The table lists 17 crystals that contain indium with their density of states near the Fermi level, formation energy and volume per atom. We calculate all values with r2SCAN in the unnamed plane-wave code.

```
crystal	structure	DOS within 0.2 eV of the Fermi level (states/eV per atom)	formation energy (eV/atom)	volume per atom (Å³)
InCu3	P6_3/mmc	0.296	-0.010	13.8
Al7In	P4/mmm	0.362	0.092	17.2
In2CuAg4Au	Pmm2	0.298	-0.048	17.7
Ti2In	P6_3/mmc	1.190	-0.191	18.4
Nb8In	I4/mmm	0.989	-0.014	18.5
Li3In2	R-3m	0.201	-0.375	18.9
In2Co	P4/mmm	0.631	0.045	19.2
InNiSb	half-Heusler	0.338	-0.182	20.0
GaInAs2	R-3m	0.531	-0.088	20.9
Al2In2As3N	Amm2	0.100	-0.386	21.8
In3AgAu	C2	0.377	-0.099	22.9
AlIn2SbP2	I4mm	0.332	-0.071	23.2
MgIn2As2	R-3m	0.073	-0.411	24.9
InBiSbAs	R3m	0.569	0.086	27.6
GaIn3Sb2P2	R3m	0.023	-0.276	28.7
In3SbTe2	Immm	0.280	-0.311	29.4
InSbTe4	Cmmm	0.861	0.071	35.8
```

Compare the formation energy with the volume per atom. No clear trend links them in this set. The volume per atom ranges from 13.8 Å³ for InCu3 to 35.8 Å³ for InSbTe4.